Calculations with PBEsol, performed in GPAW, provide the densities of states near the Fermi level of the 12 crystals of space group Pnnm tabulated below. Prior to these calculations, the structures had been relaxed with PBE. The column for mean atomic mass requires no calculation, since it is determined by the chemical formula.

```
crystal  DOS within 0.2 eV of the Fermi level (states/eV per atom)  mean atomic mass (u)
CoNiSn2                                                      0.622                 88.76
LiO2                                                         0.619                 12.98
Ge2Sn                                                        0.504                 87.99
CuSe2                                                        0.495                 73.83
CuS2                                                         0.437                 42.56
NiSb2                                                        0.433                100.74
NiAs2                                                        0.426                 69.51
PtGe2                                                        0.372                113.45
CoAs2                                                        0.343                 69.59
SiGe2                                                        0.339                 57.78
AgAs2                                                        0.256                 85.90
RuB4                                                         0.244                 28.86
```

The crystals CoNiSn2 and RuB4 mark the two ends of the range in density of states near the Fermi level, with 0.622 states/eV per atom and 0.244 states/eV per atom, respectively. For the crystals considered here, the mean atomic mass and the density of states near the Fermi level vary largely independently of each other. Averaged over the 3 crystals that contain arsenic, the density of states near the Fermi level is 0.342 states/eV per atom. The average for the other crystals is 0.452 states/eV per atom.